The following table presents calculated values of the density and volume per atom for 9 crystals that contain titanium. The calculations were performed in VASP with PBEsol. It should be kept in mind that the mean atomic mass follows from the formula and is therefore not an outcome of the calculations.

```
crystal,density (g/cm³),mean atomic mass (u),volume per atom (Å³)
TiB2 (P6mm),4.6,23.2,8.4
TiO2 (CdI2 type),3.5,26.6,12.6
TiC (Cm),4.9,29.9,10.1
Ti2GeN4 (C2/m),5.0,32.1,10.6
TiAl (rock salt),3.5,37.4,17.9
BaTiO3 (P1),6.0,46.6,12.9
Ti2TeSe (P-3m1),6.6,75.6,18.9
Ti3Pt (Pm-3n),9.1,84.7,15.4
TiTe2 (fluorite),6.5,101.0,25.8
```

On the whole, the volume per atom is larger where the mean atomic mass is higher. The tendency does not hold for TiC and TiO2. The mean atomic mass is 29.9 u for TiC and 26.6 u for TiO2, but the volume per atom of TiC, 10.1 Å³, is smaller than the 12.6 Å³ of TiO2.